# Calculated maximum atomic spin moment and gap between filled and empty levels for point defects in crystals that contain bismuth

Using VASP with HSEsol, we calculated the maximum atomic spin moment and gap between filled and empty levels of 7 point defects in crystals that contain bismuth. The table summarises these values. All structures had first been relaxed with PBEsol, and the calculations were then done on those structures.

```
crystal    crystal structure                                      defect  max. spin moment of an atom (μB)  gap between filled and empty levels (eV)
Li3BiS3                  R3c                                    12.5% Pb                               0.2                                       0.6
ScFeBi2O6                 R3                  Ti-doped, cell of 30 atoms                               4.2                                       0.8
Al4Bi2O9                Pbam                Bi vacancy, cell of 29 atoms                               0.6                                       0.3
In3BiO6                   R3  In vacancy (site 1 of 3), cell of 29 atoms                               0.1                                       0.0
BiSbSe3                    –           As-doped, sheet, cell of 35 atoms                               0.1                                       0.1
ScBiO3                   R3c                  Ti-doped, cell of 30 atoms                               0.8                                       0.8
BiFeO3                   R3c                  Mn-doped, cell of 30 atoms                               4.1                                       1.8
```

There is a general tendency for the gap between filled and empty levels to be larger in crystals whose maximum atomic spin moment is larger. Not every pair follows this. Although Ti-doped ScFeBi2O6 has a larger maximum atomic spin moment than Mn-doped BiFeO3 (4.2 μB against 4.1 μB), its gap between filled and empty levels is smaller (0.8 eV against 1.8 eV). The gap between filled and empty levels ranges from 0.0 eV for the In vacancy in In3BiO6 up to 1.8 eV for Mn-doped BiFeO3.